**Volume per atom and density of crystals that contain zinc**

For 9 crystals that contain zinc, volume per atom and density were calculated with r2SCAN, using VASP 6.6.1. The results are tabulated below. Atomic masses were taken from the formulas. They are not calculation output.

| crystal | structure | volume per atom (Å³) | density (g/cm³) | mean atomic mass (u) |
|---|---|---|---|---|
| ZnBi2 | I4/mmm | 27.827 | 9.61 | 161.11 |
| ZnHgSe2 | P3m1 | 26.070 | 6.75 | 105.98 |
| La2Zn6Si3Pb | P-6m2 | 19.590 | 6.79 | 80.13 |
| YZn | CsCl type | 22.630 | 5.66 | 77.14 |
| ZnAg2GeSe2S2 | Fmm2 | 23.067 | 5.18 | 71.98 |
| Zn3Ni | Cu3Au type | 12.598 | 8.40 | 63.71 |
| MgZn3O4 | Cm | 11.852 | 4.98 | 35.56 |
| CaZnF4 | I4_1/a | 12.704 | 3.95 | 30.24 |
| ZnCdC2O6 | R-3 | 10.414 | 4.75 | 29.78 |

Density and mean atomic mass tend to rise together: where density is higher, mean atomic mass is usually higher. Zn3Ni and ZnHgSe2 break the pattern. Density: 8.40 g/cm³ for Zn3Ni, 6.75 g/cm³ for ZnHgSe2. Mean atomic mass: 63.71 u for Zn3Ni, 105.98 u for ZnHgSe2, so the mean atomic mass of Zn3Ni is lower.

The lower density of ZnHgSe2 comes from more room per atom, not lighter atoms. Volume per atom is 26.070 Å³ for ZnHgSe2 and 12.598 Å³ for Zn3Ni. Since density is mean atomic mass divided by volume per atom, this outweighs the heavier atoms of ZnHgSe2. At the top of the density range is ZnBi2 with 9.61 g/cm³. At the bottom is CaZnF4 with 3.95 g/cm³.